# Computed values of formation energy and volume per atom for crystals of space group I4/mmm

Calculations with revTPSS, run in VASP 6.6.1, provide the formation energy and volume per atom of the 11 crystals of space group I4/mmm listed below.

```
crystal   formation energy (eV/atom)  volume per atom (Å³)
Sr2SnO4                        −2.50                15.078
Sc3In2N5                       −1.10                12.025
Sr2Bi                          −0.81                39.313
Ca2Bi                          −0.81                32.976
Sc2BC2                         −0.70                11.807
Ti3Pd2                         −0.39                15.640
V3Pd2                          −0.21                13.694
Sc2Ge2B                        −0.15                18.421
Cu3Pt                          −0.11                12.335
NbW2                           −0.04                16.220
NbRe2                           0.02                15.635
```

In these data the formation energy shows no consistent dependence on the volume per atom. Among the crystals in the table, Sr2Bi has the largest volume per atom, at 39.313 Å³, while Sc2BC2 has the smallest, at 11.807 Å³.